Table of surface energy and mean nearest-neighbour distance for films that contain zinc

The table lists the surface energy and mean nearest-neighbour distance of 8 films that contain zinc, calculated with PET-OMAD-S in UPET.

```
crystal           crystal structure   film  surface energy (J/m²)  mean nearest-neighbour distance (Å)
ZnCdTe2(11-20)                  R3m  6.8 Å                    0.3                                 2.64
ZnO(100)                   P4_2/mnm  5.6 Å                    0.6                                 1.86
Zn2TeSe(11-20)                 P3m1  8.4 Å                    0.3                                 2.44
Zn2Cd3S5(010)                    Cm  8.1 Å                    0.4                                 2.36
MgZnCdTe3(10-10)             P6_3mc  3.9 Å                    0.2                                 2.66
ZnS(11-20)                      R3m  5.8 Å                    0.5                                 2.26
ZnCd4Te5(11-20)                 R3m  6.8 Å                    0.3                                 2.72
Zn4SeS3(11-20)                 P3m1  7.6 Å                    0.4                                 2.28
```

Of all the entries, ZnCd4Te5(11-20) has the largest mean nearest-neighbour distance, at 2.72 Å. The smallest is that of ZnO(100), at 1.86 Å. There is a general tendency for the surface energy to decrease as the mean nearest-neighbour distance increases. The tendency does not hold for ZnCd4Te5(11-20) and MgZnCdTe3(10-10). Although ZnCd4Te5(11-20) has the larger mean nearest-neighbour distance of the two (2.72 Å, 2.66 Å), its surface energy of 0.3 J/m² is higher than the 0.2 J/m² of MgZnCdTe3(10-10).